All entries in the table below, the bulk modulus and volume per atom of 20 crystals that contain strontium, are results of calculations with PBE performed in GPAW 26.7.0.

| crystal | structure | bulk modulus (GPa) | volume per atom (Å³) |
|---|---|---|---|
| BaSrBi | Imm2 | 22.9 | 43.3 |
| SrTe | rock salt | 32.5 | 37.9 |
| SrPb3Te4 | Pm-3m | 37.1 | 36.0 |
| BaSrPb6 | Fm-3m | 34.7 | 33.0 |
| SrMg2Bi2 | P-3m1 | 33.5 | 32.7 |
| Sr2SeS | P4/mmm | 44.8 | 29.6 |
| NaSrIn3P4 | P-43m | 44.4 | 28.3 |
| BaSrCd4As4 | C2/m | 45.8 | 27.4 |
| SrSi2 | CdI2 type | 55.1 | 23.8 |
| SrMg2P2 | P-3m1 | 54.5 | 23.4 |
| SrGa3 | Cu3Au type | 37.8 | 23.3 |
| SrSi2 | I4_1/amd | 53.1 | 23.1 |
| SrMgS2 | R-3m | 59.0 | 22.5 |
| SrO | rock salt | 84.4 | 17.6 |
| Sr2CaO3 | P-3m1 | 89.9 | 16.4 |
| BaSrCa4F12 | C2/m | 69.5 | 15.5 |
| BaSrHf2O6 | P4/mmm | 160.1 | 14.7 |
| BaSrTiPbO6 | Pmm2 | 95.5 | 14.6 |
| SrMoO3 | cubic perovskite | 181.9 | 12.8 |
| SrTiO3 | cubic perovskite | 170.8 | 12.3 |

The volume per atom and the bulk modulus broadly run against each other: where the volume per atom is larger, the bulk modulus is usually lower. One exception is BaSrCd4As4: its volume per atom of 27.4 Å³ is larger than that of SrGa3 (23.3 Å³), but its bulk modulus, 45.8 GPa, is higher than the 37.8 GPa of SrGa3. The 6 crystals that contain oxygen have a mean bulk modulus of 130.4 GPa, the others one of 44.6 GPa.